# Densities of states near the Fermi level of crystals of space group I4/mmm that contain tin: calculated values

I ran PBE calculations in FLEUR for 8 crystals of space group I4/mmm that contain tin, and the table gives their densities of states near the Fermi level. I did not calculate the mean atomic mass. It comes directly from the chemical formula.

| crystal | DOS within 0.2 eV of the Fermi level (states/eV per atom) | mean atomic mass (u) |
|---|---|---|
| YScSn | 1.296 | 84 |
| SrMnSn2 | 0.821 | 95 |
| SnBi4 | 0.615 | 191 |
| AlSn2 | 0.582 | 88 |
| Sn | 0.539 | 119 |
| CuAuSn | 0.311 | 126 |
| Cd2SnTe3 | 0.278 | 121 |
| ZnSn3Se2S2 | 0.110 | 80 |

There is no clear trend linking the mean atomic mass to the density of states near the Fermi level in these results. Of the crystals in the table, YScSn has the highest density of states near the Fermi level, at 1.296 states/eV per atom, and ZnSn3Se2S2 has the lowest density of states near the Fermi level, at 0.110 states/eV per atom.